**Summary: electron affinity, band gap and ionisation energy of films that contain tellurium**

The table lists the electron affinity, band gap and ionisation energy of 11 films that contain tellurium, which I calculated with SCAN in VASP. The calculations start from structures previously relaxed with r2SCAN.

| crystal | crystal structure | film | electron affinity (eV) | band gap (eV) | ionisation energy (eV) |
|---|---|---|---|---|---|
| BaTeO3(001) | P2_1/m | 6.8 Å | 1.271 | 4.06 | 5.335 |
| MgTe(10-10) | wurtzite | 4.0 Å | 2.617 | 3.46 | 6.074 |
| Zn2TeS(11-20) | R3m | 4.0 Å | 2.921 | 3.04 | 5.965 |
| Cd2HgTeS2(11-20) | P3m1 | 4.3 Å | 3.883 | 1.96 | 5.845 |
| NaLaTe2(10-10) | R-3m | 7.9 Å | 3.568 | 1.90 | 5.471 |
| Cs2TeI6(111) | Fm-3m | 20.1 Å | 4.317 | 1.66 | 5.980 |
| CdTe(11-20) | wurtzite | 13.8 Å | 3.933 | 1.62 | 5.554 |
| ZnHgTeSe(11-20) | P3m1 | 6.5 Å | 4.183 | 1.53 | 5.714 |
| CdPb4Te4S(11-20) | R3m | 4.4 Å | 3.662 | 1.37 | 5.030 |
| Cd2HgTe2Se(11-20) | P3m1 | 6.8 Å | 4.225 | 1.22 | 5.449 |
| Ag4TeSe(010) | Pc | 8.7 Å | 4.267 | 0.73 | 4.996 |

Crystals with a larger electron affinity mostly have a smaller band gap. One exception is Cs2TeI6(111): its electron affinity is larger than that of CdPb4Te4S(11-20) (4.317 eV against 3.662 eV), yet its band gap is larger (1.66 eV against 1.37 eV). The band gap ranges from 0.73 eV for Ag4TeSe(010) to 4.06 eV for BaTeO3(001). Taking the 3 crystals that contain selenium separately, I get a mean band gap of 1.16 eV. The other crystals average 2.38 eV.